Crystals that contain arsenic: elastic constant C44 and bulk modulus

The table lists the elastic constant C44 and bulk modulus of 6 crystals that contain arsenic, calculated with PBEsol+D3 in GPAW.

| crystal | C44 (GPa) | bulk modulus (GPa) |
|---|---|---|
| Ga3AsP2 (P3m1) | 41.64 | 84.43 |
| Al3AsP2 (P3m1) | 37.73 | 84.39 |
| GaAs (zinc blende) | 54.32 | 74.24 |
| Al3Sb2As (P3m1) | 27.61 | 60.84 |
| In2BiAs (P-4m2) | 21.29 | 48.11 |
| CsNa2As (Heusler) | 0.83 | 20.22 |

Of all entries, GaAs has the highest elastic constant C44, at 54.32 GPa, and CsNa2As the lowest, at 0.83 GPa. On the whole, entries whose bulk modulus is higher also show a higher elastic constant C44. Compare Ga3AsP2 and GaAs: Ga3AsP2 has the higher bulk modulus, 84.43 GPa against 74.24 GPa, yet its elastic constant C44 of 41.64 GPa is lower than the 54.32 GPa found for GaAs.